Listed below are 10 point defects in crystals that contain silicon, each with its maximum gap near the Fermi level and defect formation energy as calculated with PBE in ABINIT.

| crystal | crystal structure | defect | max. gap near the Fermi level (eV) | defect formation energy (eV) |
|---|---|---|---|---|
| Si3Ge3N8 | Imm2 | N vacancy (site 3 of 4), cell of 27 atoms | 0.75 | 4.0 |
| TiSiO4 | P2 | Ti vacancy (site 2 of 3), cell of 35 atoms | 1.71 | 14.8 |
| Si | I4_1/amd | O interstitial, +1% biaxial strain in the (001) plane, cell of 33 atoms | 0.54 | -2.5 |
| In2SiGeO7 | Cm | H interstitial, cell of 34 atoms | 2.17 | 0.6 |
| Si2SnO6 | C2 | Si-on-Sn antisite, cell of 36 atoms | 3.34 | -4.2 |
| Si4Ge | Cm | Cu interstitial, cell of 31 atoms | 0.32 | 1.5 |
| Si3N4 | I-43d | N vacancy, cell of 27 atoms | 1.83 | 5.2 |
| SiC | wurtzite | Si-on-C antisite, +1.5% biaxial strain in the (0001) plane, cell of 36 atoms | 1.84 | 4.2 |
| SiGe5N8 | I-4 | Si interstitial, cell of 29 atoms | 1.10 | 5.7 |
| ZrHfSi2O8 | I-4m2 | Zr-on-Si antisite (site 2 of 2), cell of 36 atoms | 4.67 | 1.5 |

Across these crystals, the maximum gap near the Fermi level does not follow the defect formation energy in any evident way. The defect formation energy ranges from -4.2 eV for the Si-on-Sn antisite in Si2SnO6 to 14.8 eV for the Ti vacancy in TiSiO4. All defects considered here are neutral, with energies given for atoms exchanged with the pure elements.